The table lists the basal-plane lattice thermal conductivity at 300 K and band gap of 6 crystals of three elements, calculated with PBEsol in GPAW 26.7.0. The mean atomic mass does not come from the calculations. It follows from the formula.

| crystal | structure | basal-plane lattice thermal conductivity at 300 K (W/(m K)) | band gap (eV) | mean atomic mass (u) |
|---|---|---|---|---|
| LiBeAs | P4/nmm | 12.59 | 0.9 | 30.29 |
| Rb2PdCl4 | P4/mmm | 0.59 | 1.6 | 59.88 |
| ZnAl2Se4 | I-4 | 7.20 | 2.2 | 62.18 |
| AlPSe4 | I-4 | 1.94 | 1.0 | 62.31 |
| Ga2BAs3 | I-4m2 | 30.70 | 0.5 | 62.50 |
| RbCaAs | P4/nmm | 1.80 | 1.4 | 66.82 |

Crystals with a higher basal-plane lattice thermal conductivity at 300 K mostly have a smaller band gap. ZnAl2Se4 and RbCaAs go against this tendency: ZnAl2Se4 has the higher basal-plane lattice thermal conductivity at 300 K (7.20 W/(m K) against 1.80 W/(m K)), yet its band gap is larger (2.2 eV against 1.4 eV).